Films that contain germanium compared by electron affinity and ionisation energy

For 11 films that contain germanium the table gives electron affinity and ionisation energy. The numbers were calculated with PBE, run in CP2K 2026.2. The crystal structures were relaxed beforehand with PBEsol, a different method from the one used here.

```
crystal            crystal structure             film  electron affinity (eV)  ionisation energy (eV)
Sr2Ca2SiGe(100)               Pmn2_1            7.4 Å                     2.9                    2.97
SiGe4Sn(100)                    Imm2  8.2 Å, H-capped                     3.7                    4.46
CaMgSi2Ge2(11-20)                R3m            7.7 Å                     3.9                    3.97
Sc2GeTe2Se2(100)                Imm2            8.4 Å                     4.1                    4.60
TiPtGe(110)             half-Heusler            8.4 Å                     4.1                    4.18
Ge2SnTe2Se(11-20)               P3m1            6.3 Å                     4.2                    4.56
Ag2GeS3(010)                  Cmc2_1            6.9 Å                     4.5                    5.76
Ge2SiN4(010)                  P2_1/m            7.6 Å                     4.9                    5.91
GeO2(001)                       Pbcn            4.8 Å                     5.0                    8.51
ZnGeN2(11-20)                    R3m            4.8 Å                     5.1                    5.63
SiGeO4(001)                  P-42_1m            5.6 Å                     5.2                    8.02
```

As the ionisation energy goes up, the electron affinity mostly goes up with it. Compare Ge2SiN4(010) and ZnGeN2(11-20). The ionisation energy of Ge2SiN4(010) is higher (5.91 eV against 5.63 eV), but its electron affinity is smaller (4.9 eV against 5.1 eV).